Computed densities of states near the Fermi level for a set of crystals that contain zirconium

The table lists the densities of states near the Fermi level of 19 crystals that contain zirconium, calculated with LDA (VWN) in FLEUR. Before these calculations, the structures had been relaxed using r2SCAN. The mean atomic mass column is derived from the formula, not from the calculations.

| crystal | DOS within 0.2 eV of the Fermi level (states/eV per atom) | mean atomic mass (u) |
|---|---|---|
| ZrPb2 (Cmcm) | 0.39 | 168.54 |
| ZrTl (P4/nmm) | 1.21 | 147.80 |
| ZrPtGe2 (P4/nmm) | 0.52 | 107.89 |
| Zr4CuAg (C2/m) | 0.70 | 89.39 |
| ZrTa3C4 (Pmmm) | 0.33 | 85.26 |
| ZrHf3C3N (Pmmm) | 0.19 | 84.59 |
| ZrHf3C4 (Pmmm) | 0.15 | 84.34 |
| Zr2W3N5 (P-6m2) | 0.30 | 80.40 |
| ZrHf2NbN4 (P4/mmm) | 0.35 | 74.64 |
| ZrNiGe2 (P4/nmm) | 0.64 | 73.79 |
| ZrTaNb2N4 (P3m1) | 0.21 | 64.25 |
| ZrSi (Cmmm) | 0.48 | 59.65 |
| ZrSi (Pnma) | 0.27 | 59.65 |
| Zr2CS (P6_3/mmc) | 0.21 | 56.63 |
| ZrHfTi2N4 (Pmm2) | 0.29 | 52.68 |
| ZrNb3C4 (Pmmm) | 0.37 | 52.25 |
| Zr2CN (Pnnm) | 0.37 | 52.12 |
| ZrTi2MoSi4 (C2/m) | 0.57 | 49.41 |
| ZrTi3Si3Ge (Pm) | 0.31 | 48.96 |

The mean atomic mass shows no obvious dependence on the density of states near the Fermi level across the table. Of the crystals listed, ZrTl has the highest density of states near the Fermi level (1.21 states/eV per atom) and ZrHf3C4 the lowest (0.15 states/eV per atom).